## Crystals that contain selenium: calculated band gaps

The following table reports calculated values of the band gaps for 14 crystals that contain selenium, obtained at the HSE06 level in VASP 6.6.1. The crystal structures used here had previously been relaxed with r2SCAN+rVV10. Mean atomic masses are included for reference and follow from the formulas rather than from any calculation.

<table>
<tr><th>crystal</th><th>structure</th><th>mean atomic mass (u)</th><th>band gap (eV)</th></tr>
<tr><td>Sn2Te2SeS</td><td>P3m1</td><td>101</td><td>0.00</td></tr>
<tr><td>PtSn3SeS7</td><td>P3m1</td><td>71</td><td>1.37</td></tr>
<tr><td>Ge3Te2Se</td><td>P3m1</td><td>92</td><td>0.75</td></tr>
<tr><td>H2SeC6S2Br2</td><td>P-1</td><td>29</td><td>0.21</td></tr>
<tr><td>GeSnSe2</td><td>P2_1/m</td><td>87</td><td>0.98</td></tr>
<tr><td>TaW2Se4S2</td><td>P3m1</td><td>103</td><td>0.00</td></tr>
<tr><td>Nb2Te2SeS</td><td>P3m1</td><td>92</td><td>0.00</td></tr>
<tr><td>GeSb2Se4</td><td>R3m</td><td>90</td><td>0.34</td></tr>
<tr><td>CuSe</td><td>P4/nmm</td><td>71</td><td>0.00</td></tr>
<tr><td>Mo4Te6SeS</td><td>P3m1</td><td>105</td><td>0.47</td></tr>
<tr><td>H2SeC6S2Cl2</td><td>P-1</td><td>22</td><td>0.22</td></tr>
<tr><td>GeSnSeS</td><td>Pc</td><td>76</td><td>1.23</td></tr>
<tr><td>WMoTeSe3</td><td>P-3m1</td><td>107</td><td>1.21</td></tr>
<tr><td>GaIn7GeSe7</td><td>P3m1</td><td>94</td><td>0.00</td></tr>
</table>

Across the table, the band gap and the mean atomic mass appear largely unrelated.